## Crystals of space group P-4m2 that contain germanium: calculated band gaps

The table lists the band gaps of 6 crystals of space group P-4m2 that contain germanium, which we calculate with r2SCAN+rVV10 in VASP. We relax the crystal structures with PBE before these calculations. The column of mean atomic masses needs no calculation, since the formula fixes it.

| crystal | mean atomic mass (u) | band gap (eV) |
|---|---|---|
| GeSn2C | 80.5 | 0.0 |
| Ge3Pb | 106.3 | 0.0 |
| Ge3Sn | 84.1 | 0.0 |
| Hf2TiGeO8 | 50.5 | 1.7 |
| GeSnC14 | 22.5 | 1.8 |
| SiGe3 | 61.5 | 0.4 |

The band gap tends to fall as the mean atomic mass rises: where the mean atomic mass is higher, the band gap is mostly smaller.